Here we collect the Young's modulus, formation energy, mean nearest-neighbour distance and elastic constant C13 of 13 crystals of space group R3. The values come from calculations with MACE-MPA-0+D3(BJ), run in MACE 0.3.16.

\begin{tabular}{lrrrr}
\hline
crystal & Young's modulus (GPa) & formation energy (eV/atom) & mean nearest-neighbour distance (Å) & C13 (GPa) \\
\hline
LaSc2BiO6 & 154.52 & -3.173 & 2.1429 & 65.40 \\
BiSbI6 & 15.94 & -0.773 & 3.0378 & 4.74 \\
Zn4SiGeSn2O12 & 241.69 & -1.865 & 1.9127 & 127.88 \\
LaLuSc2O6 & 185.50 & -3.777 & 2.1097 & 84.01 \\
Al3GaSe6 & 80.04 & -0.726 & 2.5001 & 45.84 \\
Sc4Al2GaInO12 & 229.38 & -3.139 & 1.9611 & 107.22 \\
CsCdAs3O6 & 17.35 & -1.407 & 1.9301 & 15.25 \\
LaGaB2O6 & 83.27 & -2.759 & 1.5492 & 70.77 \\
HfZnCdGeO6 & 230.39 & -2.210 & 1.9738 & 118.69 \\
TiPbBi2O6 & 41.14 & -1.896 & 2.1076 & 55.04 \\
NaLiTa2O6 & 195.73 & -2.872 & 1.9883 & 79.96 \\
Lu3GaO6 & 183.26 & -3.412 & 2.0776 & 105.62 \\
LiTaNbAgO6 & 156.00 & -2.408 & 1.9878 & 84.88 \\
\hline
\end{tabular}

In this table, the Young's modulus of Zn4SiGeSn2O12 is the highest, at 241.69 GPa. That of BiSbI6 is the lowest, at 15.94 GPa. The elastic constant C13 tends to follow the Young's modulus. When the Young's modulus is higher, the elastic constant C13 is mostly higher.

NaLiTa2O6 and Lu3GaO6 go against this trend. NaLiTa2O6 has the higher Young's modulus of the two, 195.73 GPa against 183.26 GPa. Yet its elastic constant C13 is lower: 79.96 GPa against 105.62 GPa. The mean Young's modulus is 70.53 GPa for the 3 crystals that contain bismuth. It is 160.26 GPa for the remaining ones.